The table below lists the Fermi velocity and mean nearest-neighbour distance of 8 crystals of space group P3m1, calculated with RPBE in VASP. No calculation was needed for the mean atomic mass, which is obtained from the formula.

| crystal | mean Fermi velocity (×10⁵ m/s) | mean atomic mass (u) | mean nearest-neighbour distance (Å) |
|---|---|---|---|
| TiMoN | 4.7 | 53 | 2.10 |
| TaVC | 2.5 | 81 | 2.11 |
| TiNbN | 2.9 | 52 | 2.14 |
| TiTaN | 3.7 | 81 | 2.14 |
| TaWC | 6.5 | 126 | 2.16 |
| TaNbC | 3.4 | 95 | 2.21 |
| CdGeBiN | 3.2 | 102 | 2.24 |
| GaInSbP | 3.4 | 84 | 2.62 |

The mean nearest-neighbour distance ranges from 2.10 Å for TiMoN to 2.62 Å for GaInSbP. On the whole, the mean atomic mass is higher where the mean nearest-neighbour distance is larger. Compare GaInSbP with TaWC: GaInSbP has the larger mean nearest-neighbour distance (2.62 Å against 2.16 Å) but the lower mean atomic mass (84 u against 126 u). TiNbN and TaWC have nearly the same mean nearest-neighbour distance (2.14 Å and 2.16 Å), but clearly different values of mean atomic mass: 52 u and 126 u.